Minimum optical phonon frequency and volume per atom for a set of crystals of space group I4_1/amd that contain oxygen

We report here the minimum optical phonon frequency and volume per atom of 12 crystals of space group I4_1/amd that contain oxygen, each calculated with PBE in Quantum ESPRESSO.

| crystal | min. optical phonon at Γ (cm⁻¹) | volume per atom (Å³) |
|---|---|---|
| YTaO4 | 80.73 | 15.0 |
| LiInO2 | 118.80 | 11.3 |
| Cu2PbO2 | −180.16 | 15.5 |
| CaCrO4 | 73.66 | 14.1 |
| ZrSnO4 | 72.08 | 13.5 |
| YVO4 | 100.04 | 13.6 |
| SnO2 | 140.31 | 14.3 |
| SrCu2O2 | 56.55 | 15.1 |
| YPO4 | 119.79 | 12.3 |
| YAsO4 | 91.83 | 13.6 |
| SnSiO4 | 133.49 | 11.0 |
| SiO2 | 332.30 | 8.8 |

The volume per atom ranges from 8.8 Å³ for SiO2 to 15.5 Å³ for Cu2PbO2. Across the table, volume per atom and minimum optical phonon frequency broadly move in opposite directions. One departure from this trend involves SnO2 and ZrSnO4: although the volume per atom of SnO2 is larger (14.3 Å³ versus 13.5 Å³), its minimum optical phonon frequency, 140.31 cm⁻¹, is higher than that of ZrSnO4, 72.08 cm⁻¹.

Compared with measurement, PBE usually yields slightly larger volumes and hence slightly lower densities. Where a frequency in the table is negative, it represents an imaginary mode, and the structure cannot be regarded as stable in this form.